# Calculated elastic constant C11, Poisson's ratio and bulk modulus for a set of crystals that contain selenium

The table lists the elastic constant C11, Poisson's ratio and bulk modulus of 10 crystals that contain selenium, calculated at the PBEsol level with VASP. Unlike the other columns, the mean atomic mass is determined by the formula alone and not by the calculations.

| crystal | C11 (GPa) | Poisson's ratio | mean atomic mass (u) | bulk modulus (GPa) |
|---|---|---|---|---|
| Al4SeCN2 (I-42m) | 230 | 0.25 | 28.4 | 143.5 |
| AlInCu2Se4 (P-3m1) | 72 | 0.40 | 73.1 | 58.2 |
| Cd2HgSe2S (I-4m2) | 81 | 0.37 | 102.6 | 55.0 |
| NaAsSe2 (R-3m) | 97 | 0.25 | 64.0 | 45.3 |
| Ga2CuPSe2 (I-4m2) | 131 | 0.29 | 65.3 | 75.4 |
| Cd6SeS5 (P-3m1) | 128 | 0.31 | 76.1 | 82.3 |
| ZnHg3Se2S2 (P3m1) | 73 | 0.37 | 111.2 | 56.2 |
| Cd2HgSe3 (P3m1) | 77 | 0.37 | 110.4 | 52.0 |
| Na2BeSnSe4 (I-42m) | 44 | 0.41 | 61.2 | 36.9 |
| ZnCdSe2 (P3m1) | 81 | 0.34 | 83.9 | 56.6 |

The data indicate an inverse tendency: where the elastic constant C11 is higher, the Poisson's ratio is mostly lower. One departure from the trend concerns Ga2CuPSe2 and NaAsSe2: the elastic constant C11 of Ga2CuPSe2 is higher (131 GPa versus 97 GPa), yet its Poisson's ratio (0.29) is higher than that of NaAsSe2 (0.25).